### Table of mean nearest-neighbour distance and density, crystals that contain niobium

For 12 crystals that contain niobium, mean nearest-neighbour distance and density were computed. The method was TM, and the program was VASP. The table shows the results. The mean atomic mass is not a calculated result. It follows from the formula.

| crystal | mean atomic mass (u) | mean nearest-neighbour distance (Å) | density (g/cm³) |
|---|---|---|---|
| NbInO4 (P2/c) | 45 | 1.96 | 6.181 |
| NbAuN2 (R-3m) | 79 | 2.06 | 9.970 |
| RbKNb2O6 (I4mm) | 41 | 2.10 | 5.059 |
| NbVN2 (Pmm2) | 43 | 2.13 | 7.330 |
| NbN (rock salt) | 53 | 2.20 | 8.319 |
| ZrNbN2 (P4/mmm) | 53 | 2.25 | 7.772 |
| LuNbS4 (I4_1/a) | 66 | 2.38 | 5.028 |
| NbNi (Pmma) | 76 | 2.61 | 9.041 |
| Nb4Al3 (P6/mmm) | 65 | 2.62 | 6.483 |
| Nb2NiPt (Pmm2) | 110 | 2.72 | 12.079 |
| NbPd2 (I4/mmm) | 102 | 2.74 | 10.765 |
| NbPt (Pmma) | 144 | 2.78 | 14.942 |

The mean nearest-neighbour distance is largest for NbPt (2.78 Å) and smallest for NbInO4 (1.96 Å). A larger mean nearest-neighbour distance mostly goes with a higher mean atomic mass.

Compare ZrNbN2 and NbAuN2. For ZrNbN2, the mean nearest-neighbour distance is 2.25 Å, for NbAuN2 it is 2.06 Å. So the mean nearest-neighbour distance of ZrNbN2 is larger. But the mean atomic mass of ZrNbN2, 53 u, is lower than that of NbAuN2, 79 u. A further exception follows. RbKNb2O6 has a larger mean nearest-neighbour distance than NbInO4 (2.10 Å against 1.96 Å). Its mean atomic mass is lower (41 u against 45 u).